This table holds 10 crystals that contain barium. For each one it gives the volume per atom and elastic constant C44, as calculated with PBEsol in Quantum ESPRESSO.

```
crystal	volume per atom (Å³)	C44 (GPa)
Ba3Ca (Cu3Au type)	54.23	10
Ba2SbF (P4/mmm)	33.63	19
BaBrF (P4/nmm)	24.61	20
BaS3 (P-42_1m)	23.79	29
BaClF (P4/nmm)	22.76	20
Ba2CaF6 (P-3m1)	17.35	31
BaHgF4 (R-3m)	16.81	23
BaMoO4 (I4_1/a)	16.47	28
BaSO4 (F-43m)	15.87	27
Ba2TaAlO6 (P4/mmm)	12.78	126
```

In most cases, a crystal with a higher elastic constant C44 has a smaller volume per atom. This is a tendency, not a law. BaHgF4 and BaS3 are a counterexample. With 29 GPa against 23 GPa, BaS3 has the higher elastic constant C44. But its volume per atom is larger: 23.79 Å³, against 16.81 Å³ for BaHgF4.